# Crystals of 5 elements: density and band gap

Below you'll find the density and band gap of 11 crystals of 5 elements. Everything was calculated in VASP at the PBE level.

```
crystal               density (g/cm³)  band gap (eV)
AlGaIn2Sn8P4 (P-6m2)              5.9           0.00
ZrHfNb3CN4 (Imm2)                 9.0           0.00
BaSrZrNbO6 (P4mm)                 5.9           0.00
Al4In4Sb3AsP4 (R3m)               4.3           0.19
SnH5CI3N2 (Amm2)                  3.4           0.88
HfSi2Ge2SnN8 (Pm)                 5.4           1.68
Zn2Al2GaInO8 (Cm)                 5.3           1.76
KNaTaNbO6 (F-43m)                 5.6           1.84
LiTaAlBiO6 (P4mm)                 7.1           1.90
CdSiGeSnO7 (P1)                   5.2           2.10
NaLaZrHfO6 (F-43m)                6.2           2.59
```

Averaged over the 6 crystals that contain oxygen, band gap comes to 1.70 eV. For all the others it's 0.55 eV. Sorting by band gap doesn't put density in any recognisable order here.

Band gaps calculated with PBE are usually smaller than measured ones. One thing to remember about PBE: it tends to overestimate volumes slightly, which pushes densities slightly down.